The following 13 crystals of space group I4/mmm are listed with their density and mean nearest-neighbour distance, as calculated in SIESTA with LDA. The column of mean atomic mass follows directly from each formula.

| crystal | mean atomic mass (u) | density (g/cm³) | mean nearest-neighbour distance (Å) |
|---|---|---|---|
| Rb2Mg5Sn3 | 65 | 3.8 | 3.0728 |
| Pb3TeS2 | 136 | 8.1 | 2.9312 |
| SrAl4 | 39 | 3.1 | 2.7495 |
| ScCu2 | 57 | 6.9 | 2.5961 |
| YCo2Ge2 | 70 | 7.8 | 2.4392 |
| CuPb2Cl2O2 | 83 | 8.0 | 2.3940 |
| NaBrF | 41 | 3.8 | 2.2644 |
| Nb4N3 | 59 | 8.5 | 2.1515 |
| HfNb2O6 | 51 | 8.4 | 2.1388 |
| PbF4 | 57 | 6.8 | 2.0581 |
| WMoO6 | 47 | 5.8 | 1.8738 |
| SrO2 | 40 | 5.0 | 1.8233 |
| C | 12 | 3.4 | 1.5197 |

- As a tendency, mean atomic mass is higher in crystals whose density is higher.
- One exception: HfNb2O6, with density 8.4 g/cm³, has a mean atomic mass of 51 u, while Rb2Mg5Sn3, with density 3.8 g/cm³, has 65 u. So HfNb2O6 has the higher density but its mean atomic mass is lower.
- Volume per atom: 28.28 Å³ for Rb2Mg5Sn3, 10.09 Å³ for HfNb2O6. This explains why Rb2Mg5Sn3 is less dense than HfNb2O6 despite its heavier atoms, because density equals mean atomic mass over volume per atom.
- Compared with CuPb2Cl2O2, Nb4N3 too has the higher density (8.5 g/cm³ against 8.0 g/cm³) but a mean atomic mass that is lower (59 u against 83 u).
- CuPb2Cl2O2 has heavier atoms than Nb4N3 yet the lower density. With density equal to mean atomic mass over volume per atom, the explanation is the space each atom of CuPb2Cl2O2 occupies, 17.17 Å³ against 11.56 Å³.